### Calculated maximum gap near the Fermi level and maximum atomic spin moment of point defects in crystals that contain silicon

We calculated the maximum gap near the Fermi level and maximum atomic spin moment of 10 point defects in crystals that contain silicon. The method was vdW-DF-cx, and the program was SIESTA 5.4.2. The results are in the table. We did not relax the structures here. That had been done earlier with r2SCAN.

```
crystal    crystal structure                                      defect  max. gap near the Fermi level (eV)  max. spin moment of an atom (μB)
ZrSi5N8                  I-4  N vacancy (next to 3 Si), cell of 27 atoms                               1.222                             0.415
SiS2                   I-42d                  Bi-doped, cell of 48 atoms                               1.680                             0.182
SiO2                P4_2/mnm                  Re-doped, cell of 48 atoms                               2.347                             0.655
SnSiO4                  P2_1                  Ga-doped, cell of 24 atoms                               2.381                             0.468
La2Si2O7              P2_1/m                                      25% Bi                               2.553                             0.273
LaTaSi2O8              I-4m2                La vacancy, cell of 47 atoms                               3.173                             0.256
Sc2Si2O7                C2/m                  Pb-doped, cell of 33 atoms                               3.213                             0.253
ZnSiO3                   R-3                   B-doped, cell of 40 atoms                               3.561                             0.208
YScSi2O7                  C2                  Al-doped, cell of 33 atoms                               4.519                             0.478
Al2SiO5                  P-1  Al vacancy (site 4 of 4), cell of 31 atoms                               5.221                             0.564
```

In these crystals, the maximum atomic spin moment did not follow the maximum gap near the Fermi level in any clear way.